Point defects in crystals that contain germanium: maximum shift of a host atom and outward shift of the neighbours

We begin with a table of 10 point defects in crystals that contain germanium and their maximum shift of a host atom and outward shift of the neighbours. The values come from calculations with GFN1-xTB, carried out in tblite 0.8.0.

\begin{tabular}{lrrrr}
\hline
crystal & crystal structure & defect & max. shift of a host atom (Å) & mean outward shift of neighbours (Å) \\
\hline
Si4Ge3Sn3 & R3m & Ge vacancy (next to 1 Ge and 3 Sn), cell of 29 atoms & 0.69 & -0.57 \\
Ge3Sn & P3m1 & Ge-on-Sn antisite (site 1 of 2), cell of 32 atoms & 0.63 & -0.33 \\
Si2Ge3Sn & I-4m2 & Si vacancy, +1\% biaxial strain in the (001) plane, cell of 53 atoms & 0.59 & -0.27 \\
Si3Ge3SnC & P3m1 & Ge-on-Sn antisite, cell of 32 atoms & 0.25 & -0.25 \\
Si2GeSn & P-4m2 & Si-on-Sn antisite, cell of 32 atoms & 0.21 & -0.21 \\
SiGe7Sn2 & R3m & Ge vacancy (site 6 of 7), cell of 29 atoms & 0.15 & -0.07 \\
Ge4SnC3 & P3m1 & Sn vacancy, cell of 31 atoms & 0.33 & -0.06 \\
SiGe & R-3m & Si-on-Ge antisite, cell of 52 atoms & 0.04 & -0.04 \\
SiGe7 & Cm & Ge-on-Si antisite, cell of 32 atoms & 0.03 & 0.03 \\
SiGe2Sn & Cm & Ge-on-Si antisite (site 1 of 3), cell of 24 atoms & 0.04 & 0.03 \\
\hline
\end{tabular}

Crystals with a larger maximum shift of a host atom tend to have a smaller outward shift of the neighbours. The tendency is not without exceptions. Compare the Sn vacancy in Ge4SnC3 with the Si-on-Sn antisite in Si2GeSn: the maximum shift of a host atom of the Sn vacancy in Ge4SnC3, 0.33 Å, is larger than the 0.21 Å of the Si-on-Sn antisite in Si2GeSn, and yet the outward shift of the neighbours of the Sn vacancy in Ge4SnC3, -0.06 Å, is larger than that of the Si-on-Sn antisite in Si2GeSn, -0.21 Å.